For 6 crystals that contain gallium, the effective electron mass and minimum direct gap below were calculated with LAK in VASP. Crystal structures come from a prior relaxation with r2SCAN.

| crystal | structure | electron mass (mₑ) | minimum direct gap (eV) |
|---|---|---|---|
| Ga3Fe | P4_2/mnm | 0.965 | 1.10 |
| Sc5GaN6 | Amm2 | 0.555 | 2.21 |
| AlGaB2N4 | R3m | 0.429 | 4.43 |
| Al2Ga3InN6 | Pm | 0.225 | 2.25 |
| AlGaInP3 | P3m1 | 0.187 | 1.98 |
| AlGaIn2P4 | R3m | 0.180 | 1.70 |

The minimum direct gap ranges from 1.10 eV for Ga3Fe to 4.43 eV for AlGaB2N4. The minimum direct gap does not follow the effective electron mass in any clear way here.

These results do not establish that each crystal can be made, and some of them exist only on paper.